## Crystals that contain oxygen: calculated mean nearest-neighbour distance and density

For 19 crystals that contain oxygen I computed the mean nearest-neighbour distance and density with PBE+D3. The calculations were carried out in CP2K, and the table summarizes the results. The mean atomic mass follows from the formula and does not depend on the calculations.

| crystal | mean atomic mass (u) | mean nearest-neighbour distance (Å) | density (g/cm³) |
|---|---|---|---|
| LiH2ClO (Cmcm) | 12 | 1.4295 | 1.8 |
| MgO (wurtzite) | 20 | 2.0006 | 2.7 |
| Si2GeO6 (C222) | 25 | 1.6353 | 2.8 |
| Ca3MgO4 (Pm-3m) | 26 | 2.3568 | 3.3 |
| CsO2 (I4/mmm) | 55 | 1.9180 | 3.6 |
| Al2SiO5 (C2/c) | 20 | 1.7904 | 3.9 |
| Na4Te6CO (P-62m) | 74 | 2.4989 | 4.2 |
| Mg3ZnO4 (Pm-3m) | 25 | 2.1349 | 4.3 |
| Ba3Mg2CdB3O9F3 (R3) | 38 | 1.7764 | 4.4 |
| Te3O4 (Pmmm) | 64 | 2.1291 | 4.6 |
| Li4Te6CO (P-62m) | 68 | 2.3901 | 4.9 |
| KTlSeO (Pmm2) | 85 | 2.4536 | 5.0 |
| ZnSnO2 (P4mm) | 54 | 2.0880 | 5.3 |
| AlGaIn2O6 (P-6m2) | 42 | 1.9802 | 6.0 |
| In2O3 (R3m) | 56 | 2.1527 | 6.6 |
| Zn3CdHg2O6 (Cm) | 67 | 2.0631 | 7.6 |
| Ba2Tl2CuO6 (Cmce) | 77 | 2.1760 | 7.7 |
| CdO (rock salt) | 64 | 2.3857 | 7.9 |
| PbO2 (rutile) | 80 | 2.2109 | 8.9 |

- The calculated density is lowest for LiH2ClO, with 1.8 g/cm³, and highest for PbO2, with 8.9 g/cm³.
- I observe a general tendency for the density to be higher in crystals whose mean atomic mass is higher, with some exceptions.
- The trend breaks down for Na4Te6CO relative to AlGaIn2O6. Its mean atomic mass is higher, at 74 u against 42 u, but its density is lower, at 4.2 g/cm³ against 6.0 g/cm³.
- The lower density of Na4Te6CO compared with AlGaIn2O6, despite its heavier atoms, follows from its volume per atom: 29.002 Å³ for Na4Te6CO against 11.593 Å³ for AlGaIn2O6.
- Although the mean atomic mass is almost equal for CsO2 (55 u) and In2O3 (56 u), the density is 3.6 g/cm³ for the former and 6.6 g/cm³ for the latter.